**Calculated work function and density of states near the Fermi level of films with (11-20) faces**

I computed the work function and density of states near the Fermi level of 8 films with (11-20) faces at the PBE+D3(BJ) level with CP2K, and the table below summarizes the values. The structures used here are those obtained from an earlier relaxation with PBEsol.

```
crystal            crystal structure    film  work function (eV)  DOS within 0.2 eV of the Fermi level (states/eV per atom)
Li4Ag2PbBi(11-20)                R3m   4.7 Å                3.79                                                      0.358
BaSi2(11-20)                  P6/mmm  12.3 Å                3.09                                                      0.312
AlAg(11-20)                     R-3m   8.8 Å                4.42                                                      0.400
Si4Ge2SnC3(11-20)               P3m1   5.2 Å                4.73                                                      0.286
ZnCuSe2(11-20)                   R3m   7.8 Å                5.51                                                      0.541
Si2GeC(11-20)                    R3m   5.1 Å                4.85                                                      0.293
Bi(11-20)                       R-3m  13.6 Å                4.04                                                      0.288
Si5GeC2(11-20)                   R3m   8.2 Å                4.65                                                      0.153
```

In this set, the density of states near the Fermi level is highest for ZnCuSe2(11-20) and lowest for Si5GeC2(11-20). Within this set, the density of states near the Fermi level and the work function vary without any evident connection. The 3 crystals that contain germanium have a mean density of states near the Fermi level of 0.244 states/eV per atom, compared with 0.380 states/eV per atom for the others.